The following table holds the density, electronic permittivity and birefringence of 10 crystals that contain zirconium. The values come from calculations in the unnamed plane-wave code with r2SCAN+D3(BJ)-ATM.

```
crystal            structure  density (g/cm³)  electronic relative permittivity  birefringence, extraordinary less ordinary index
Zr2TiZn3N6              P31m             6.05                               8.6                                            -0.351
ZrZnN2                  P3m1             6.29                               7.9                                            -0.288
Zr2N2O                I4/mmm             4.25                               5.3                                            -0.377
ZrTiO4                 I-4m2             4.39                               5.1                                            -0.130
Sr2ZrTiO6               I4/m             5.32                               4.8                                             0.015
BaZrO3      cubic perovskite             6.21                               4.5                                             0.000
BaSrZr2O6              I-42m             5.85                               4.4                                             0.021
SrZrO3                I4/mcm             5.45                               4.2                                             0.028
Zr2SiGeO8              I-4m2             5.03                               4.0                                             0.068
ZrHfO4                 I-4m2             6.54                               4.0                                            -0.028
```

The density ranges from 4.25 g/cm³ for Zr2N2O to 6.54 g/cm³ for ZrHfO4. The table shows no clear relation between the density and the electronic permittivity.